**Point defects in crystals that contain carbon: density of states near the Fermi level and outward shift of the neighbours**

For 10 point defects in crystals that contain carbon, the density of states near the Fermi level and outward shift of the neighbours were calculated with r2SCAN, using VASP, and the results are collected in the following table.

<table>
<tr><th>crystal</th><th>crystal structure</th><th>defect</th><th>DOS within 0.4 eV of the Fermi level (states/eV per atom)</th><th>mean outward shift of neighbours (Å)</th></tr>
<tr><td>Ti8C5</td><td>R-3m</td><td>C vacancy (site 2 of 3), cell of 25 atoms</td><td>0.5</td><td>0.057</td></tr>
<tr><td>Nb2CN</td><td>R-3m</td><td>N vacancy, cell of 27 atoms</td><td>0.3</td><td>0.020</td></tr>
<tr><td>HfTaNbC3</td><td>P3m1</td><td>Ta-on-Hf antisite, cell of 24 atoms</td><td>0.3</td><td>−0.033</td></tr>
<tr><td>Zr2HfCN2</td><td>P3m1</td><td>Hf-on-Zr antisite (next to 6 N), cell of 24 atoms</td><td>0.3</td><td>−0.039</td></tr>
<tr><td>TiNbC2</td><td>R-3m</td><td>Nb vacancy, cell of 27 atoms</td><td>0.2</td><td>0.069</td></tr>
<tr><td>W4MoC5</td><td>Cm</td><td>C vacancy (site 4 of 5), cell of 29 atoms</td><td>0.2</td><td>0.023</td></tr>
<tr><td>Zr2TaC3</td><td>P-3m1</td><td>Zr-on-Ta antisite, cell of 24 atoms</td><td>0.2</td><td>0.050</td></tr>
<tr><td>W2MoC3</td><td>P-6m2</td><td>Mo-on-W antisite, cell of 24 atoms</td><td>0.2</td><td>0.004</td></tr>
<tr><td>Ge2Sn5C3</td><td>P3m1</td><td>Ge vacancy (site 1 of 2), cell of 29 atoms</td><td>0.1</td><td>−0.364</td></tr>
<tr><td>Si3C</td><td>P3m1</td><td>Si vacancy (next to 1 C), cell of 35 atoms</td><td>0.1</td><td>0.138</td></tr>
</table>

The Si vacancy in Si3C stands at the upper end of the range, with an outward shift of the neighbours of 0.138 Å, and the Ge vacancy in Ge2Sn5C3 at the lower end, with −0.364 Å. No clear relation between the density of states near the Fermi level and the outward shift of the neighbours is evident in this table.